### Debye temperature, formation energy and volume per atom for crystals of two elements

The table lists the Debye temperature, formation energy and volume per atom of 10 crystals of two elements, calculated with PBEsol in VASP.

| crystal | structure | elastic Debye temperature (K) | formation energy (eV/atom) | volume per atom (Å³) |
|---|---|---|---|---|
| BaGe2 | CdI2 type | 253 | -0.5792 | 26.897 |
| Nb2Cu | P4/mmm | 275 | 0.6620 | 17.500 |
| HfZn3 | Cu3Au type | 296 | -0.2017 | 15.688 |
| SrLa3 | Cu3Au type | 156 | 0.1383 | 37.165 |
| CoCu3 | Cmmm | 411 | 0.1220 | 11.071 |
| AgI | rock salt | 156 | -0.3025 | 26.794 |
| InAs | Pa-3 | 234 | -0.1055 | 25.615 |
| TiO2 | Pa-3 | 755 | -2.9470 | 9.498 |
| SnTe | rock salt | 228 | -0.2918 | 31.116 |
| SrSi2 | I4_1/amd | 397 | -0.4304 | 22.081 |

There is a general tendency for the Debye temperature to be lower in crystals where the volume per atom is larger. SnTe and AgI break the pattern. SnTe has the larger volume per atom, 31.116 Å³ to 26.794 Å³, but its Debye temperature is higher, 228 K to 156 K.